# Minimum direct gap and electron affinity for a set of films with (001) faces that contain oxygen

Listed: minimum direct gap and electron affinity of 12 films with (001) faces that contain oxygen, computed with WC in SIESTA. The geometries used here come from an earlier relaxation with PBEsol.

```
crystal         crystal structure                    film  minimum direct gap (eV)  electron affinity (eV)
ZnSiO3(001)                  C2/m                  16.6 Å                      2.9                    4.83
CdSe2O5(001)                 C2/c                  13.1 Å                      3.1                    3.56
TiO2(001)                    Pnma                   9.0 Å                      2.8                    3.82
LiNbO3(001)                  C2/c                   9.8 Å                      2.9                    3.12
HfTiO4(001)                  P2/c                   7.6 Å                      2.3                    3.57
LaScO3(001)                  Pnma                  11.3 Å                      3.6                    1.83
Zr3Se2O4(001)                   –  8 Å, Se at the surface                      0.8                    5.14
SiGeN2O(001)                 P2_1                  19.2 Å                      3.1                    3.61
ZrO2(001)                       –   8 Å, O at the surface                      3.8                    3.21
BaLa2HfO6(001)             P2_1/c                  17.4 Å                      3.5                    0.43
Na2SO4(001)                  Fddd                   9.3 Å                      5.0                    1.78
ZrHfO4(001)                  P2_1                  10.4 Å                      3.5                    0.86
```

A larger electron affinity mostly goes with a smaller minimum direct gap here. Against this trend, the minimum direct gap of ZnSiO3(001) (2.9 eV) is larger than that of HfTiO4(001) (2.3 eV), even though the electron affinity of ZnSiO3(001) (4.83 eV) is larger than that of HfTiO4(001) (3.57 eV). The largest minimum direct gap is found for Na2SO4(001) (5.0 eV), the smallest for Zr3Se2O4(001) (0.8 eV).